# Calculated electron affinity, band gap and ionisation energy of films that contain selenium

For 10 films that contain selenium, the table lists electron affinity, band gap and ionisation energy. These are calculated values, obtained with rSCAN in VASP 6.6.1. The crystal structures themselves come from an earlier relaxation with r2SCAN.

<table>
<tr><th>crystal</th><th>crystal structure</th><th>film</th><th>electron affinity (eV)</th><th>band gap (eV)</th><th>ionisation energy (eV)</th></tr>
<tr><td>BeSe(110)</td><td>zinc blende</td><td>3.7 Å</td><td>2.68</td><td>4.00</td><td>6.7</td></tr>
<tr><td>MgSe(110)</td><td>zinc blende</td><td>8.4 Å</td><td>3.22</td><td>3.35</td><td>6.6</td></tr>
<tr><td>Mg3Se2S(11-20)</td><td>P3m1</td><td>4.1 Å</td><td>3.11</td><td>3.30</td><td>6.4</td></tr>
<tr><td>Mg5Te3Se2(100)</td><td>C2/m</td><td>9.2 Å</td><td>3.43</td><td>2.04</td><td>5.5</td></tr>
<tr><td>Zn3TeSeS(100)</td><td>Imm2</td><td>8.1 Å</td><td>3.62</td><td>1.98</td><td>5.6</td></tr>
<tr><td>BeCd4Te3Se2(010)</td><td>Cm</td><td>8.7 Å</td><td>3.86</td><td>1.97</td><td>5.8</td></tr>
<tr><td>CdPbSe2(10-10)</td><td>P6_3mc</td><td>3.7 Å</td><td>3.83</td><td>1.51</td><td>5.3</td></tr>
<tr><td>Sc2Ge2Te4Se(010)</td><td>Cm</td><td>11.5 Å</td><td>3.84</td><td>1.32</td><td>5.2</td></tr>
<tr><td>ZnCu2GeSe2S2(110)</td><td>Pmn2_1</td><td>10.0 Å</td><td>3.85</td><td>1.26</td><td>5.1</td></tr>
<tr><td>KHgSe(001)</td><td>C2/m</td><td>14.5 Å</td><td>2.44</td><td>1.05</td><td>3.5</td></tr>
</table>

There is a general tendency for the band gap to be larger where the ionisation energy is higher. BeCd4Te3Se2(010) has a higher ionisation energy than Mg5Te3Se2(100) (5.8 eV against 5.5 eV), but its band gap, 1.97 eV, is smaller than that of Mg5Te3Se2(100), 2.04 eV. Averaged over the 3 crystals that contain magnesium, the ionisation energy is 6.2 eV. For the others it is 5.3 eV. The ionisation energy ranges from 3.5 eV for KHgSe(001) up to 6.7 eV for BeSe(110).